**Computed Young's modulus, elastic constant C33 and elastic constant C13 across crystals of space group P-62m**

The Young's modulus, elastic constant C33 and elastic constant C13 of 8 crystals of space group P-62m were computed in the unnamed code at the PBEsol level and are listed here.

<table>
<tr><th>crystal</th><th>Young's modulus (GPa)</th><th>C33 (GPa)</th><th>C13 (GPa)</th></tr>
<tr><td>ZrTi5O6</td><td>344.91</td><td>425.2</td><td>142.0</td></tr>
<tr><td>HfIrSi</td><td>304.59</td><td>360.5</td><td>152.6</td></tr>
<tr><td>HfMoSi</td><td>245.99</td><td>262.4</td><td>149.8</td></tr>
<tr><td>Pt5Mo</td><td>212.15</td><td>449.8</td><td>222.7</td></tr>
<tr><td>ScIrSb</td><td>148.22</td><td>232.2</td><td>108.3</td></tr>
<tr><td>ThAlRh</td><td>122.73</td><td>204.4</td><td>117.1</td></tr>
<tr><td>ThNa2F6</td><td>59.94</td><td>150.3</td><td>32.1</td></tr>
<tr><td>BaBr2</td><td>34.46</td><td>43.9</td><td>22.9</td></tr>
</table>

The elastic constant C13 and the elastic constant C33 mostly rise together across the table. HfIrSi and ZrTi5O6 run against this tendency: HfIrSi has the higher elastic constant C13 (152.6 GPa against 142.0 GPa), yet its elastic constant C33 is lower, 360.5 GPa against 425.2 GPa. The highest elastic constant C33 in the table belongs to Pt5Mo, at 449.8 GPa, and the lowest to BaBr2, at 43.9 GPa.